Crystals of three elements: band gaps

Unnamed-code calculations with B3LYP gave the band gaps of the 8 crystals of three elements tabulated below. The crystal structures were relaxed beforehand with PBE. Mean atomic mass is derived from composition and is not a calculated result.

\begin{tabular}{lrr}
\hline
crystal & band gap (eV) & mean atomic mass (u) \\
\hline
Ga2SbAs (P-4m2) & 0.000 & 84 \\
In2SbAs (P-4m2) & 0.000 & 107 \\
CdSnO3 (Cm) & 0.425 & 56 \\
GaCuSe2 (I-42d) & 1.365 & 73 \\
CdSiO3 (Cm) & 1.550 & 38 \\
Al2SbAs (P-4m2) & 1.851 & 63 \\
V2Cd2O7 (C2/m) & 4.184 & 40 \\
Na2WO4 (Cmcm) & 6.337 & 42 \\
\hline
\end{tabular}

Crystals that contain oxygen (4 in the table) average 3.124 eV in band gap, the remaining ones 0.804 eV. A larger band gap tends to go with a lower mean atomic mass. Na2WO4 and CdSiO3 run against the tendency. Na2WO4 has the larger band gap, 6.337 eV against 1.550 eV, yet the higher mean atomic mass, 42 u against 38 u.